The table below lists the mean nearest-neighbour distance and surface energy of 21 films that contain molybdenum, all calculated with EAM in LAMMPS 22 Jul 2025.

| crystal | crystal structure | film | mean nearest-neighbour distance (Å) | surface energy (J/m²) |
|---|---|---|---|---|
| TiMo(010) | Cmmm | 14.0 Å | 2.759 | 1.76 |
| Ta2WMo(010) | Immm | 6.9 Å | 2.751 | 2.20 |
| Ta2W2Mo(010) | Fmm2 | 9.1 Å | 2.745 | 2.24 |
| TaMo(100) | Cmmm | 9.7 Å | 2.745 | 2.49 |
| WMo2(001) | I4/mmm | 4.7 Å | 2.737 | 2.36 |
| TaWMo(11-20) | P3m1 | 11.3 Å | 2.733 | 2.29 |
| Ta4WMo5(110) | P4/mmm | 9.0 Å | 2.733 | 2.20 |
| TaW3Mo(010) | Fmm2 | 9.0 Å | 2.730 | 2.37 |
| Ti2Mo5(001) | C2/m | 13.9 Å | 2.722 | 2.57 |
| AlMo3(010) | Immm | 4.4 Å | 2.721 | 1.62 |
| W3Mo(010) | Cmmm | 9.0 Å | 2.717 | 2.47 |
| TaW2Mo2(110) | I4/mmm | 9.0 Å | 2.716 | 2.25 |
| TiMo2(010) | P2_1/m | 8.8 Å | 2.710 | 1.89 |
| W2Mo3(100) | C2/m | 19.2 Å | 2.708 | 2.54 |
| TiMo5(101) | P4/mmm | 6.0 Å | 2.708 | 2.30 |
| W3Mo4(001) | C2/m | 15.7 Å | 2.700 | 2.55 |
| W3Mo2(100) | C2/m | 13.0 Å | 2.695 | 3.01 |
| WMo6(001) | C2/m | 5.2 Å | 2.662 | 2.61 |
| WMo(001) | P2_1/m | 5.2 Å | 2.657 | 2.48 |
| Ti3Co2Mo(110) | Fmm2 | 6.4 Å | 2.566 | 1.78 |
| TiCu2Mo(100) | Pmn2_1 | 4.4 Å | 2.554 | 1.43 |

There is no obvious tendency connecting mean nearest-neighbour distance and surface energy in this table, so one cannot be used to guess the other. In mean nearest-neighbour distance, TiMo2(010) and W2Mo3(100) hardly differ (2.710 Å and 2.708 Å). In surface energy, on the other hand, they are clearly different (1.89 J/m² and 2.54 J/m²).